### Table of density of states near the Fermi level, maximum atomic spin moment and substitution energy for platinum-doped crystals

Below are the density of states near the Fermi level, maximum atomic spin moment and substitution energy of 11 platinum-doped crystals. The calculations used PBE as implemented in VASP.

| crystal | crystal structure | defect | DOS within 0.4 eV of the Fermi level (states/eV per atom) | max. spin moment of an atom (μB) | substitution energy (eV) |
|---|---|---|---|---|---|
| TaCo2 | cubic Laves | Pt-doped, cell of 24 atoms | 1.4 | 0.34 | -0.228 |
| HfFe2 | cubic Laves | Pt-doped, cell of 24 atoms | 0.9 | 1.94 | -0.862 |
| FeAuPd6 | P4/mmm | Pt-doped, cell of 32 atoms | 1.0 | 3.30 | 0.166 |
| FeNiB | Amm2 | Pt-doped, cell of 24 atoms | 0.8 | 2.05 | 0.465 |
| Co | fcc | Pt-doped, cell of 27 atoms | 1.1 | 1.70 | -0.137 |
| Fe3Co2Ni | P-3m1 | Pt-doped, cell of 36 atoms | 1.0 | 2.80 | -0.212 |
| FeNi2 | I4/mmm | Pt-doped, cell of 27 atoms | 1.0 | 2.73 | -0.254 |
| Fe | I4/mmm | Pt-doped, cell of 32 atoms | 1.3 | 1.81 | 0.008 |
| GdPd2P2 | I4/mmm | Pt-doped, cell of 25 atoms | 0.5 | 6.72 | 0.222 |
| FePd | R-3m | Pt-doped, cell of 32 atoms | 1.0 | 2.96 | -0.717 |
| MnCuAs | Pnma | Pt-doped, cell of 24 atoms | 0.6 | 3.61 | -0.527 |

There is a tendency for the maximum atomic spin moment to be smaller when the density of states near the Fermi level is higher. Pt-doped FeAuPd6 and Pt-doped FeNiB run counter to this tendency. The density of states near the Fermi level of Pt-doped FeAuPd6 (1.0 states/eV per atom) exceeds that of Pt-doped FeNiB (0.8 states/eV per atom), whereas the maximum atomic spin moment of Pt-doped FeAuPd6 (3.30 μB) is larger than that of Pt-doped FeNiB (2.05 μB). The density of states near the Fermi level ranges from 0.5 states/eV per atom for Pt-doped GdPd2P2 to 1.4 states/eV per atom for Pt-doped TaCo2.

Each defect is neutral, and its energy is taken relative to the pure elements, with which atoms are exchanged.